Below are longitudinal speed of sound and entropy at 298 K for 15 crystals that contain hafnium. Every value is a calculated result. The calculations used PBEsol and were run in VASP 6.6.1.

| crystal | structure | longitudinal speed of sound (km/s) | entropy at 298 K (J/(K·mol of atoms)) |
|---|---|---|---|
| ScHfB4 | Pmmm | 8.50 | 12.34 |
| HfAl3B8 | P6/mmm | 8.26 | 13.18 |
| HfAlB4 | Pmmm | 7.57 | 13.66 |
| HfB2 | P6/mmm | 7.32 | 13.89 |
| YHf2B6 | R-3m | 7.66 | 14.06 |
| Sc3HfN4 | Pm-3m | 8.39 | 15.84 |
| HfSiC2 | P3m1 | 5.89 | 17.12 |
| HfC | rock salt | 6.27 | 19.39 |
| HfSiSe | P4/nmm | 5.13 | 28.54 |
| HfPdRuSi2 | I-4m2 | 5.74 | 29.60 |
| HfRuSi | Pnma | 5.47 | 29.72 |
| Hf3TiNi4Sn4 | P-43m | 4.99 | 32.05 |
| HfAlNi2 | Heusler | 4.99 | 33.30 |
| HfW2 | cubic Laves | 4.67 | 35.69 |
| Hf2Cd | I4/mmm | 3.60 | 42.88 |

The data show an inverse tendency. A higher entropy at 298 K generally comes with a lower longitudinal speed of sound. Sc3HfN4 and HfAlB4 are an example of an exception. Although the entropy at 298 K of Sc3HfN4 is higher, at 15.84 J/(K·mol of atoms) against 13.66 J/(K·mol of atoms), its longitudinal speed of sound is higher, at 8.39 km/s against 7.57 km/s.